Calculated longitudinal speed of sound, elastic constant C33, elastic constant C44 and density of crystals that contain phosphorus

Using CHGNet 0.3.0 in the chgnet package, I worked out the longitudinal speed of sound, elastic constant C33, elastic constant C44 and density for 8 crystals that contain phosphorus, and these calculated values make up the table below.

| crystal | structure | longitudinal speed of sound (km/s) | C33 (GPa) | C44 (GPa) | density (g/cm³) |
|---|---|---|---|---|---|
| CuSnPF | P4/mmm | 4.1 | 238.2 | 0.66 | 5.3 |
| Na3P | P6_3/mmc | 4.8 | 49.4 | 6.00 | 1.8 |
| ZnGeP2 | I-42d | 4.2 | 58.0 | 9.08 | 4.0 |
| BaCd2P2 | P-3m1 | 3.0 | 40.5 | 9.15 | 5.3 |
| GaP | R-3m | 4.5 | 85.7 | 12.78 | 4.0 |
| ZnSnP2 | I-42d | 4.2 | 73.4 | 13.04 | 4.4 |
| BP | wurtzite | 8.0 | 198.6 | 18.67 | 3.0 |
| GaAlP2 | P-4m2 | 5.6 | 85.4 | 23.91 | 3.2 |

Crystals whose longitudinal speed of sound is higher mostly turn out to have a lower density. One exception concerns BP and Na3P. The longitudinal speed of sound is higher for BP (8.0 km/s) than for Na3P (4.8 km/s), while the density of BP, at 3.0 g/cm³, is higher than that of Na3P, at 1.8 g/cm³.